Films that contain cobalt and their mean nearest-neighbour distance, maximum atomic spin moment and density of states near the Fermi level

Calculations with PBEsol, carried out in VASP, yielded the mean nearest-neighbour distance, maximum atomic spin moment and density of states near the Fermi level of the 8 films that contain cobalt shown in the table.

| crystal | crystal structure | film | mean nearest-neighbour distance (Å) | max. spin moment of an atom (μB) | DOS within 0.2 eV of the Fermi level (states/eV per atom) |
|---|---|---|---|---|---|
| CoRu(11-20) | R-3m | 7.7 Å | 2.4451 | 1.455 | 1.499 |
| CoCu3(111) | Cu3Au type | 8.2 Å | 2.4780 | 1.526 | 1.180 |
| CoNi2Cu2Ir(100) | – | 12 Å, Ir at the surface | 2.4252 | 1.659 | 1.029 |
| CoNi4(001) | C2/m | 10.5 Å | 2.3947 | 1.683 | 1.508 |
| Co2NiPt(001) | – | 9 Å, Ni at the surface | 2.4054 | 1.846 | 1.350 |
| CoAg(10-10) | R-3m | 4.6 Å | 2.4120 | 1.880 | 1.411 |
| Fe2Co5(110) | – | 9 Å, Fe at the surface | 2.4052 | 2.854 | 1.067 |
| FeCo2Pt3(110) | P4/mmm | 5.6 Å | 2.5971 | 3.160 | 1.392 |

The highest density of states near the Fermi level in the table is found for CoNi4(001) (1.508 states/eV per atom), the lowest for CoNi2Cu2Ir(100) (1.029 states/eV per atom). No consistent connection is found here between density of states near the Fermi level and mean nearest-neighbour distance.